### Gap between filled and empty levels and maximum atomic spin moment: results for phosphorus-doped crystals that contain oxygen

Below are 9 phosphorus-doped crystals that contain oxygen with their gap between filled and empty levels and maximum atomic spin moment. We computed them with PBEsol, using the unnamed plane-wave code.

| crystal | crystal structure | defect | gap between filled and empty levels (eV) | max. spin moment of an atom (μB) |
|---|---|---|---|---|
| GeNi2O4 | spinel | P-doped, cell of 56 atoms | 0.000 | 1.55 |
| CsIO3 | R3m | P-doped, cell of 45 atoms | 0.392 | 0.39 |
| Ca2Ta2O7 | Fd-3m | P-doped, cell of 44 atoms | 0.000 | 0.38 |
| Li2O | Pnma | P-doped, cell of 48 atoms | 0.357 | 0.36 |
| Sc2Ge2O7 | C2/m | P-doped, cell of 33 atoms | 0.764 | 0.36 |
| Ca2Ga2O5 | Ima2 | P-doped, cell of 36 atoms | 0.458 | 0.33 |
| BaGeB2O6 | R-3 | P-doped, cell of 40 atoms | 1.023 | 0.29 |
| GaAgO2 | Pna2_1 | P-doped, cell of 32 atoms | 0.000 | 0.16 |
| Ag3SeNO3 | R3c | P-doped, cell of 32 atoms | 0.000 | 0.16 |

The mean gap between filled and empty levels is 0.596 eV for the 3 crystals that contain germanium and 0.201 eV for the rest. Sorted by maximum atomic spin moment, the crystals show no clear pattern in gap between filled and empty levels.